We report here the volume per atom and density of 12 crystals of three elements, each calculated with PET-MAD-S 1.6 in UPET.

```
crystal	volume per atom (Å³)	density (g/cm³)
V5CN4 (R-3m)	8.702	6.159
CdZnS2 (P3m1)	22.375	4.488
Zr3HfSi8 (Imm2)	16.576	5.650
AgMo6S8 (R-3)	18.655	5.578
Y3GaN4 (P-43m)	16.379	4.974
NbAlN2 (P3m1)	11.815	5.197
Sr2AsH (P4/mmm)	26.262	3.970
AlW2N3 (Immm)	9.472	12.759
Sr2PdO3 (Immm)	15.085	6.048
CdZnS2 (Pmn2_1)	22.271	4.509
MgZnS2 (Pmc2_1)	21.138	3.021
NbAlO4 (P-4m2)	9.873	5.154
```

Across the table, volume per atom and density broadly move in opposite directions. For Zr3HfSi8 and NbAlO4, the trend does not hold: the volume per atom is 16.576 Å³ for Zr3HfSi8 and 9.873 Å³ for NbAlO4, whereas the density is 5.650 g/cm³ and 5.154 g/cm³, respectively, so the density of Zr3HfSi8 is higher. Zr3HfSi8 is denser than NbAlO4 even though its volume per atom is larger. The reason is the mean atomic mass, 56.40 u for Zr3HfSi8 against 30.65 u for NbAlO4, which enters the density directly as mean mass divided by volume per atom. Sr2AsH shows the largest volume per atom in the set, 26.262 Å³, and V5CN4 the smallest, 8.702 Å³.